Table of density of states near the Fermi level, distance to the site's neighbours and change in volume per atom for zinc-doped crystals

The table gives calculated values for 11 zinc-doped crystals. It shows the density of states near the Fermi level, distance to the site's neighbours and change in volume per atom. We used PBEsol in Quantum ESPRESSO for all of them.

```
crystal      crystal structure                      defect  DOS within 0.4 eV of the Fermi level (states/eV per atom)  mean distance to neighbours (Å)  change in volume (%)
Pt                         fcc  Zn-doped, cell of 27 atoms                                                      1.330                           2.7358                 -0.47
AuPt3                     Cmmm  Zn-doped, cell of 32 atoms                                                      1.065                           2.7503                 -0.70
YAlPd                    P-62m  Zn-doped, cell of 27 atoms                                                      0.664                           2.8923                  0.15
Mo                         bcc  Zn-doped, cell of 32 atoms                                                      0.636                           2.7406                 -0.34
Ni2B                    I4/mcm  Zn-doped, cell of 24 atoms                                                      0.539                           2.4768                  1.26
SrCu2As2                I4/mmm  Zn-doped, cell of 25 atoms                                                      0.377                           2.5052                  1.21
Cu                         fcc  Zn-doped, cell of 27 atoms                                                      0.311                           2.5309                  0.56
Al2Au             antifluorite  Zn-doped, cell of 24 atoms                                                      0.272                           2.5861                 -0.64
ZrCuSiP                 P4/nmm  Zn-doped, cell of 32 atoms                                                      0.236                           2.4796                  1.00
AlGaCO                    P3m1  Zn-doped, cell of 36 atoms                                                      0.095                           2.1964                 -0.02
Al2Ga4As3N3               P3m1  Zn-doped, cell of 36 atoms                                                      0.083                           2.1828                 -0.84
```

The density of states near the Fermi level and the distance to the site's neighbours tend to rise together. A crystal with a higher density of states near the Fermi level usually has a larger distance to the site's neighbours too. Zn-doped Ni2B does not fit the trend when compared with Zn-doped Al2Au. It has the higher density of states near the Fermi level of the two (0.539 states/eV per atom and 0.272 states/eV per atom). However, its distance to the site's neighbours is smaller (2.4768 Å and 2.5861 Å). The same happens with Zn-doped Pt and Zn-doped YAlPd. Zn-doped Pt has a higher density of states near the Fermi level than Zn-doped YAlPd, 1.330 states/eV per atom compared with 0.664 states/eV per atom. Its distance to the site's neighbours is smaller, though: 2.7358 Å compared with 2.8923 Å. Of all the crystals, Zn-doped YAlPd has the largest distance to the site's neighbours (2.8923 Å). Zn-doped Al2Ga4As3N3 has the smallest distance to the site's neighbours (2.1828 Å).